Below you will find 8 crystals of four elements, together with their densities. These numbers were calculated using Quantum ESPRESSO 7.5 and PBE. Unlike the other columns, the mean atomic mass is simply worked out from the formula of each crystal.

```
crystal,structure,density (g/cm³),mean atomic mass (u)
W2SiGeO8,Pm,8.16,49.70
NaSn2BiO6,P4mm,6.30,56.54
Mg2ZrHfSi2,P-3m1,5.75,62.42
TaAuPb2O6,Fm-3m,10.33,88.83
Hf2Pb2N3F3,Pmmm,9.57,87.04
BaMgS2O7,Ama2,3.81,30.70
Ba2NbFeO6,Pmm2,6.24,51.94
Li2ReMoO6,R-3,6.22,39.20
```

The highest density in this table is that of TaAuPb2O6, 10.33 g/cm³, while the lowest is that of BaMgS2O7, 3.81 g/cm³. The density and the mean atomic mass tend to rise together in this table, although not without exception. Compared with Mg2ZrHfSi2, W2SiGeO8 has the higher density (8.16 g/cm³ against 5.75 g/cm³), yet its mean atomic mass of 49.70 u is lower than the 62.42 u of Mg2ZrHfSi2. The volume per atom explains this result. For Mg2ZrHfSi2 it is 18.03 Å³, and for W2SiGeO8 it is 10.12 Å³. As density is mean atomic mass divided by volume per atom, the roomier packing of Mg2ZrHfSi2 makes it the less dense crystal, despite its heavier atoms.